## Crystals that contain tungsten: longitudinal speed of sound, shear modulus, transverse speed of sound and mean nearest-neighbour distance

Here we collect calculated values of the longitudinal speed of sound, shear modulus, transverse speed of sound and mean nearest-neighbour distance for 7 crystals that contain tungsten. Every value comes from PBE calculations run in VASP.

| crystal | structure | longitudinal speed of sound (km/s) | shear modulus (GPa) | transverse speed of sound (km/s) | mean nearest-neighbour distance (Å) |
|---|---|---|---|---|---|
| HfWC | P3m1 | 5.19 | 118 | 2.844 | 2.19 |
| NbW2Mo3 | Cmm2 | 5.70 | 117 | 3.025 | 2.74 |
| NbW | Cmmm | 5.01 | 79 | 2.404 | 2.80 |
| Ta3W | Fm-3m | 4.34 | 76 | 2.102 | 2.84 |
| AgIrW2 | Pmm2 | 4.89 | 118 | 2.581 | 2.78 |
| WO3 | P4/nmm | 6.42 | 91 | 3.679 | 1.84 |
| WPb2 | P6_222 | 3.02 | 30 | 1.444 | 2.99 |

There is a tendency, rather than a strict rule, for a larger mean nearest-neighbour distance to accompany a lower transverse speed of sound. Compare NbW2Mo3 with HfWC. The mean nearest-neighbour distance is 2.74 Å for NbW2Mo3 and 2.19 Å for HfWC, so NbW2Mo3 has the larger mean nearest-neighbour distance, but its transverse speed of sound is higher: 3.025 km/s against 2.844 km/s. For the mean nearest-neighbour distance, the extremes are WPb2 (2.99 Å) and WO3 (1.84 Å), the former being the largest and the latter the smallest.